The net spin moment per atom, volume per atom and density shown below for 6 crystals of four elements were calculated with PW91, with every run done in SIESTA.

```
crystal    structure  net moment per atom (μB)  volume per atom (Å³)  density (g/cm³)
TiCrCN            Cm                     0.000                 9.384             5.57
LiCr4AsO8      I-4m2                     0.000                10.863             4.56
LiCr4SbO8      I-4m2                     0.000                11.364             4.85
Sr2MnFeO6     P4/mmm                     0.700                11.486             5.52
Sc2TiBiO6        R32                     0.074                12.848             5.72
ZnCrFeNi        P4mm                     1.724                12.920             7.45
```

ZnCrFeNi has the highest density in the set, at 7.45 g/cm³, while the lowest density belongs to LiCr4AsO8, at 4.56 g/cm³. In this set, a larger net spin moment per atom generally comes with a higher density, although the relation is not strict. The rule does not hold for every pair. Although Sr2MnFeO6 has the larger net spin moment per atom (0.700 μB, compared with 0.000 μB for TiCrCN), its density of 5.52 g/cm³ is lower than the 5.57 g/cm³ of TiCrCN.